Computed values for crystals of two elements: maximum atomic spin moments

The following data cover 9 crystals of two elements. Their maximum atomic spin moments were calculated with PW91, using FLEUR MaX-R8.1. Before these calculations, the crystal structures were relaxed with PBEsol. The column of mean atomic mass follows directly from each formula rather than from the calculations.

\begin{tabular}{lrrr}
\hline
crystal & structure & max. spin moment of an atom (μB) & mean atomic mass (u) \\
\hline
FeCo & C2/m & 2.626 & 57 \\
Co2Ge & Pnma & 0.599 & 63 \\
HfFe2 & cubic Laves & 1.739 & 97 \\
ZrFe2 & cubic Laves & 1.730 & 68 \\
NiF2 & rutile & 1.628 & 32 \\
FeAg & P4/mmm & 2.827 & 82 \\
FeRh & CsCl type & 3.154 & 79 \\
Ni3Cu & Cu3Au type & 0.456 & 60 \\
CoIr3 & Cmmm & 1.320 & 159 \\
\hline
\end{tabular}

- The largest maximum atomic spin moment in the table belongs to FeRh, at 3.154 μB, and the smallest to Ni3Cu, at 0.456 μB.
- Judged from this table, maximum atomic spin moment and mean atomic mass are not related in any obvious manner.
- The mean maximum atomic spin moment is 2.415 μB for the 5 crystals that contain iron and 1.001 μB for the remainder.